The table below lists the work function and density of states near the Fermi level of 8 films that contain silver, all calculated with r2SCAN in the unnamed plane-wave code. We used structures that had previously been relaxed with PBE.

```
crystal,crystal structure,film,work function (eV),DOS within 0.2 eV of the Fermi level (states/eV per atom)
SrZrGa2Ag2(100),Imm2,8.6 Å,3.5,0.7
SrAg2Hg(001),Cmcm,7.5 Å,3.6,0.5
ScAg2(110),I4/mmm,5.0 Å,3.8,0.9
GaAg2Sn(11-20),P-6m2,4.8 Å,4.4,0.4
AlAgTe2(11-20),R-3m,6.1 Å,4.5,0.2
Co2CuAg(110),P4mm,7.6 Å,4.5,0.5
Al4CoAg(11-20),R-3m,6.2 Å,4.5,0.6
Co5Ag2(0001),–,"14 Å, Ag at the surface",4.8,0.7
```

Co5Ag2(0001) has the largest work function in the table, at 4.8 eV, and SrZrGa2Ag2(100) has the smallest work function, at 3.5 eV. Knowing the work function of a crystal in this set says little about its density of states near the Fermi level. Averaged over the 3 crystals that contain cobalt, the work function is 4.6 eV. For the remaining crystals it is 4.0 eV.